# Mean nearest-neighbour distance and transverse speed of sound calculated for crystals that contain gallium

Using ABINIT 10.8.3, the mean nearest-neighbour distance and transverse speed of sound of the 9 crystals that contain gallium collected in this table were computed with PBEsol. Mean atomic masses were obtained from the formulas and are not outputs of the calculations.

```
crystal	structure	mean atomic mass (u)	mean nearest-neighbour distance (Å)	transverse speed of sound (km/s)
GaRu	CsCl type	85	2.59	3.1
AlGaSbAs	Pmm2	73	2.52	2.7
AlGa2SbP2	I-4m2	58	2.43	3.1
Al2GaAsP2	Cm	43	2.38	3.7
AlGaCdS4	I-4	48	2.31	2.5
GaInBP3	P3m1	48	2.20	3.3
GaBP2	P-4m2	36	2.11	4.6
Ga2InN3	I-4m2	49	1.99	3.6
Al2GaPN2	Cm	30	1.98	4.6
```

Splitting the table into the 5 crystals that contain phosphorus and the rest gives mean values of transverse speed of sound of 3.9 km/s and 3.0 km/s, respectively. There is a general tendency for the transverse speed of sound to be lower where the mean atomic mass is higher. One deviation concerns GaRu and AlGaCdS4, where the mean atomic mass is higher for GaRu (85 u, compared with 48 u for AlGaCdS4) but the transverse speed of sound of GaRu (3.1 km/s) is higher than that of AlGaCdS4 (2.5 km/s).